## Crystals of space group I-4m2 that contain phosphorus: maximum zone-centre phonon frequency without LO shift and volume per atom

The data set contains 14 crystals of space group I-4m2 that contain phosphorus. For each, the maximum zone-centre phonon frequency without LO shift and volume per atom were calculated with PET-OMat-S+D3(BJ), using UPET.

| crystal | max. phonon at Γ, no LO shift (cm⁻¹) | volume per atom (Å³) |
|---|---|---|
| Ga3As2P | 348.3 | 21.979 |
| Al2InAsP2 | 424.8 | 22.710 |
| Al6GaP7 | 491.3 | 20.248 |
| Al2GaSbP2 | 416.0 | 22.926 |
| GaIn2As2P | 312.0 | 25.655 |
| Cs5SrCaP3 | 212.4 | 37.600 |
| Al5Sb2P3 | 430.1 | 23.461 |
| Al2GaP2N | 513.0 | 16.248 |
| Al2InAs2P | 404.4 | 23.560 |
| AlIn2As2P | 356.2 | 25.492 |
| Al2GaAsP2 | 445.5 | 21.036 |
| In2BAs2P | 538.1 | 22.022 |
| Al5As2P3 | 464.1 | 21.220 |
| Al2BAsP2 | 642.7 | 17.803 |

In general, a higher maximum zone-centre phonon frequency without LO shift is accompanied by a smaller volume per atom, with some exceptions. Al5Sb2P3 and Ga3As2P run against the tendency: with a maximum zone-centre phonon frequency without LO shift of 430.1 cm⁻¹ against 348.3 cm⁻¹, Al5Sb2P3 has the higher maximum zone-centre phonon frequency without LO shift, whereas its volume per atom, 23.461 Å³ against 21.979 Å³, is larger. Of the crystals listed, Al2BAsP2 has the highest maximum zone-centre phonon frequency without LO shift (642.7 cm⁻¹) and Cs5SrCaP3 the lowest (212.4 cm⁻¹). The 10 crystals that contain aluminium have a mean maximum zone-centre phonon frequency without LO shift of 458.8 cm⁻¹, compared with 352.7 cm⁻¹ for the others. Calculations of this kind do not show whether all of these crystals can be made. Some of them exist only on paper.